We calculated the band gap, density and volume per atom of 15 crystals that contain chlorine with r2SCAN+D3(BJ), using GPAW 26.7.0, and collect the results in the table below. The mean atomic mass is determined by the composition and is therefore not an outcome of the calculations.

```
crystal	structure	band gap (eV)	mean atomic mass (u)	density (g/cm³)	volume per atom (Å³)
YTaP2Cl2	P-6m2	0.000	67	5.41	20.6
Bi2S2ICl	Pmn2_1	2.128	107	6.30	28.3
NaAgCl2	P4/mmm	1.900	50	3.98	21.0
YCl3	C2/m	5.020	49	2.74	29.6
BaCl2	CdI2 type	5.461	69	3.28	35.1
ZrCl3	P6_3/mcm	0.000	49	3.16	26.0
Na3LiCl4	P-43m	5.718	27	1.71	26.4
BaCl2	P-62m	5.060	69	3.98	29.0
LiCl	I4/mmm	6.378	21	1.79	19.7
CuAgCl2	P4/mmm	0.572	61	5.36	18.8
CsPbICl2	P4/mmm	1.763	108	4.40	40.6
NbCl3O	P-42_1m	3.251	43	3.10	23.1
CuSbPCl	P3m1	0.688	63	5.00	20.9
HgCl	CsCl type	0.000	118	8.54	22.9
Cd2BiCl	R3m	0.000	117	5.79	33.6
```

ZrCl3 and NbCl3O have nearly the same density (3.16 g/cm³ and 3.10 g/cm³) but clearly different values of the band gap (0.000 eV and 3.251 eV). A higher density is, for most of the crystals, accompanied by a smaller band gap. Comparing Bi2S2ICl and ZrCl3 shows a deviation from this behaviour, since Bi2S2ICl combines a higher density (6.30 g/cm³ against 3.16 g/cm³) with a band gap that is larger (2.128 eV against 0.000 eV).

Whether all of these crystals can actually be made is not something these calculations can show, and some are known only on paper.